Computed maximum shift of a host atom and outward shift of the neighbours: point defects in crystals that contain aluminium

For this exercise we took 9 point defects in crystals that contain aluminium and calculated their maximum shift of a host atom and outward shift of the neighbours with PET-OMat-S+D3(BJ), using UPET. The results are in the table.

| crystal | crystal structure | defect | max. shift of a host atom (Å) | mean outward shift of neighbours (Å) |
|---|---|---|---|---|
| Al3GaB2N6 | Cm | B vacancy (site 2 of 2), cell of 35 atoms | 0.443 | 0.334 |
| Al4Sb3As | P-43m | Sb-on-Al antisite, cell of 32 atoms | 0.354 | 0.259 |
| Al3GaP2N2 | Pm | P vacancy (next to 4 Al), cell of 31 atoms | 0.312 | −0.123 |
| Al2InP3 | P3m1 | Al vacancy (site 2 of 2), cell of 23 atoms | 0.261 | −0.097 |
| AlInSe2 | Cm | Al-on-In antisite (site 1 of 3), cell of 36 atoms | 0.259 | −0.161 |
| Al6As5P | Cm | Al-on-As antisite (site 2 of 3), cell of 36 atoms | 0.137 | 0.106 |
| GaAlP2 | P3m1 | P-on-Ga antisite, cell of 36 atoms | 0.102 | −0.034 |
| AlAs | zinc blende | Al-on-As antisite, cell of 54 atoms | 0.101 | 0.101 |
| AlN | wurtzite | N vacancy, cell of 35 atoms | 0.030 | −0.025 |

Looking down the maximum shift of a host atom column, we found the largest value for the B vacancy in Al3GaB2N6 (0.443 Å) and the smallest for the N vacancy in AlN (0.030 Å). We also compared the maximum shift of a host atom with the outward shift of the neighbours, but in this table the two showed no clear relation.